## Table of mean nearest-neighbour distance and minimum direct gap for films with (100) faces

Calculations with r2SCAN, carried out in the unnamed code, gave the mean nearest-neighbour distance and minimum direct gap of 10 films with (100) faces shown in the table.

| crystal | crystal structure | film | mean nearest-neighbour distance (Å) | minimum direct gap (eV) |
|---|---|---|---|---|
| V2O5(100) | Pmmn | 7.1 Å | 1.6619 | 2.44 |
| SrO2(100) | Cmcm | 7.7 Å | 1.8191 | 2.95 |
| ZnGeO3(100) | Pnma | 10.1 Å | 1.8723 | 2.22 |
| Sr2GaSbO6(100) | I4/m | 11.0 Å | 2.0317 | 1.59 |
| CeCo2Si2(100) | I4/mmm | 3.9 Å | 2.1757 | 0.49 |
| SrS3(100) | Aea2 | 13.5 Å | 2.3028 | 1.40 |
| GaAlAs2(100) | Pmn2_1 | 6.1 Å | 2.4382 | 0.63 |
| CdHgS2(100) | Pna2_1 | 10.8 Å | 2.4838 | 1.30 |
| BaAgSeF(100) | P4/nmm | 6.5 Å | 2.5852 | 1.39 |
| In5Sb2P3(100) | Imm2 | 8.6 Å | 2.5937 | 1.37 |

In most cases, a larger minimum direct gap was accompanied by a smaller mean nearest-neighbour distance. An exception was BaAgSeF(100), whose minimum direct gap of 1.39 eV exceeded the 0.49 eV of CeCo2Si2(100), while its mean nearest-neighbour distance of 2.5852 Å was larger than the 2.1757 Å of CeCo2Si2(100). Averaged over the 4 crystals that contain oxygen, the minimum direct gap was 2.30 eV, whereas the average over the rest was 1.10 eV.